# Results for crystals of space group Cmmm: density and minimum optical phonon frequency

For 16 crystals of space group Cmmm, I calculated the density and minimum optical phonon frequency with PET-OMat-S as implemented in UPET. The results are collected in the following table.

```
crystal     density (g/cm³)  min. optical phonon at Γ (cm⁻¹)
Ti3TaO8                5.65                           100.31
ScInN2                 6.34                           108.36
Al4CuIr                5.98                          -146.98
Al2GaPtRu2            10.35                            95.57
TiSi3O8                4.14                           123.28
Fe5Co4Ni               8.30                            36.75
Fe3Co2Ni               8.32                           106.89
Hf3Nb2WN6             12.18                          -196.64
SnTeO4                 6.25                           -79.63
TiRu4Mo3              10.40                            92.12
TiNbV2O8               4.63                          -942.40
ZrSnO4                 5.88                            53.62
HfTiSe4                6.07                           -54.89
MnCrS4                 3.71                          -160.40
Co2NiPt               12.57                            76.70
CaMgAl8Co2             3.08                            73.70
```

Within this set, the minimum optical phonon frequency and the density vary without any evident connection. Co2NiPt has the highest density in the table, at 12.57 g/cm³, while the lowest density, 3.08 g/cm³, belongs to CaMgAl8Co2. Of the crystals in the table, 3 contain nickel. Their mean density is 9.73 g/cm³, while that of the others is 6.51 g/cm³. Following common practice, I report imaginary phonon frequencies as negative numbers in the table. Any such value indicates that the structure is not stable in this form.